In this exercise we examine 8 point defects in crystals that contain niobium. The table reports their density of states near the Fermi level, change in volume per atom and distance to the site's neighbours, each calculated with r2SCAN as implemented in the unnamed code.

| crystal | crystal structure | defect | DOS within 0.4 eV of the Fermi level (states/eV per atom) | change in volume (%) | mean distance to neighbours (Å) |
|---|---|---|---|---|---|
| Nb3Te | Pm-3n | 25% Se | 0.52 | -1.9 | 2.9020 |
| Ta2Nb4C3 | Cm | Mo-doped, cell of 27 atoms | 0.34 | -0.7 | 2.1621 |
| NbIr3 | Cu3Au type | 4.17% Co | 0.41 | -0.7 | 2.7248 |
| TaNb3Al12 | P2/m | Ni-doped, cell of 32 atoms | 0.30 | -0.5 | 2.7845 |
| NbN | WC type | 5.56% Mo | 0.09 | -0.5 | 2.2094 |
| Ta2NbW5 | P2/m | 12.5% Hf | 0.59 | 0.5 | 2.8262 |
| Nb | bcc | La-doped, cell of 32 atoms | 1.34 | 1.4 | 2.9548 |
| Nb2C | CdI2 type | Si-doped, cell of 27 atoms | 0.47 | 3.0 | 2.3711 |

A general tendency may be observed here: the larger the distance to the site's neighbours, the higher, as a rule, the density of states near the Fermi level. Consider, as a counterexample, Ni-doped TaNb3Al12 and Si-doped Nb2C. The distance to the site's neighbours is 2.7845 Å for Ni-doped TaNb3Al12 and 2.3711 Å for Si-doped Nb2C, whereas the density of states near the Fermi level is 0.30 states/eV per atom and 0.47 states/eV per atom, so the density of states near the Fermi level of Ni-doped TaNb3Al12 is lower despite its larger distance to the site's neighbours.